Given below are surface energy and mean nearest-neighbour distance of 12 films with (10-10) faces, as calculated with PBEsol using Quantum ESPRESSO.

```
crystal           crystal structure    film  surface energy (J/m²)  mean nearest-neighbour distance (Å)
Y2In(10-10)                P6_3/mmc  18.5 Å                    1.2                                3.118
NaLaTe2(10-10)                 R-3m   4.0 Å                    0.6                                3.002
LiCd(10-10)                    R-3m   5.2 Å                    0.7                                2.807
HgTe(10-10)                  P3_221   5.2 Å                    0.4                                2.804
Pd(10-10)                  P6_3/mmc   9.5 Å                    1.8                                2.691
MgScPtSi(10-10)              P6_3mc   7.5 Å                    1.6                                2.567
Ba2TiNbS6(10-10)              P-3m1  11.7 Å                    0.3                                2.552
TiSe(10-10)               NiAs type   5.8 Å                    0.8                                2.530
NiCu(10-10)                    R-3m   5.7 Å                    2.4                                2.409
Be2Fe(10-10)               P6_3/mmc   7.2 Å                    3.2                                2.138
Ti2O(10-10)               CdI2 type  12.8 Å                    2.9                                2.064
Al5GaN6(10-10)                 P31m   9.4 Å                    2.4                                1.850
```

- Be2Fe(10-10) has the highest surface energy in the table, at 3.2 J/m². Ba2TiNbS6(10-10) has the lowest, at 0.3 J/m².
- A tendency is seen: as the mean nearest-neighbour distance rises, the surface energy mostly falls.
- Compare Y2In(10-10) (mean nearest-neighbour distance 3.118 Å, surface energy 1.2 J/m²) with Ba2TiNbS6(10-10) (mean nearest-neighbour distance 2.552 Å, surface energy 0.3 J/m²). Y2In(10-10) has the larger mean nearest-neighbour distance, yet the higher surface energy.
- A further exception is found for Pd(10-10) and TiSe(10-10): Pd(10-10) has the larger mean nearest-neighbour distance (2.691 Å against 2.530 Å), yet its surface energy is higher than that of TiSe(10-10) (1.8 J/m² against 0.8 J/m²).
- Similar mean nearest-neighbour distance does not imply similar surface energy, as shown by MgScPtSi(10-10) (2.567 Å, 1.6 J/m²) and Ba2TiNbS6(10-10) (2.552 Å, 0.3 J/m²).